Calculated formation energies for crystals that contain niobium

Calculated formation energies for 9 crystals that contain niobium (PBEsol, the unnamed code). Unlike the other columns, the mean atomic mass follows from the formula alone.

```
crystal,mean atomic mass (u),formation energy (eV/atom)
Ti2NbWO8 (Cm),41.71,-2.680
ZrTi2NbSi8 (Cm),42.05,-0.645
K2TaNbO6 (I4mm),44.80,-2.667
Ti2TaNbAl4 (I4/mmm),59.69,-0.335
TiTaNbCN2 (P1),60.29,-0.994
Nb4As3P (Cm),78.42,-0.841
ZrNbGe4 (F222),79.11,-0.532
Nb3Co6NiW3 (Cm),95.58,-0.165
NbPt2Mo5 (P-4m2),120.35,-0.181
```

Nb3Co6NiW3 has the highest formation energy, at -0.165 eV/atom. Ti2NbWO8 has the lowest, at -2.680 eV/atom. Most crystals with a higher mean atomic mass have a higher formation energy too, but the trend is not strict. Compare TiTaNbCN2 with ZrTi2NbSi8: TiTaNbCN2 has the higher mean atomic mass (60.29 u against 42.05 u) but the lower formation energy (-0.994 eV/atom against -0.645 eV/atom).